**Calculated minimum direct gap and mean nearest-neighbour distance for crystals of 5 elements**

Each row is one of 10 crystals of 5 elements. The columns hold the minimum direct gap and mean nearest-neighbour distance. We calculated them in SIESTA with PBE.

| crystal | structure | minimum direct gap (eV) | mean nearest-neighbour distance (Å) |
|---|---|---|---|
| BaLiLaHf3O9 | P3m1 | 3.4 | 2.145 |
| NaLiTaNbO6 | R3 | 3.2 | 1.984 |
| BaLi2MgP2O8 | P-3 | 5.6 | 1.764 |
| YScAlInO6 | R3 | 3.8 | 2.017 |
| BaZrHfPbO6 | Pmm2 | 3.6 | 2.207 |
| SrCaZrHfO6 | F-43m | 3.4 | 2.238 |
| Mg3ZnSi2Ge2N8 | P1 | 3.1 | 1.874 |
| Rb2Zr2Au2PN3 | Fmm2 | 0.9 | 2.257 |
| Mg3ZnCd2Se3S3 | Cm | 1.7 | 2.504 |
| SrZrSnPbO6 | P4/mmm | 1.7 | 2.243 |

Compare the mean nearest-neighbour distance with the minimum direct gap. On the whole, a larger mean nearest-neighbour distance comes with a smaller minimum direct gap. Take BaZrHfPbO6 and Mg3ZnSi2Ge2N8. The mean nearest-neighbour distance of BaZrHfPbO6 is larger, 2.207 Å against 1.874 Å. But its minimum direct gap is larger, 3.6 eV against 3.1 eV. BaLi2MgP2O8 has the largest minimum direct gap in the table, at 5.6 eV. Rb2Zr2Au2PN3 has the smallest minimum direct gap, at 0.9 eV. The 3 crystals that contain barium have a mean minimum direct gap of 4.2 eV. For the others the mean is 2.5 eV. A similar mean nearest-neighbour distance does not mean a similar minimum direct gap. SrCaZrHfO6 and Rb2Zr2Au2PN3 show this: 2.238 Å and 2.257 Å for the mean nearest-neighbour distance, but 3.4 eV and 0.9 eV for the minimum direct gap.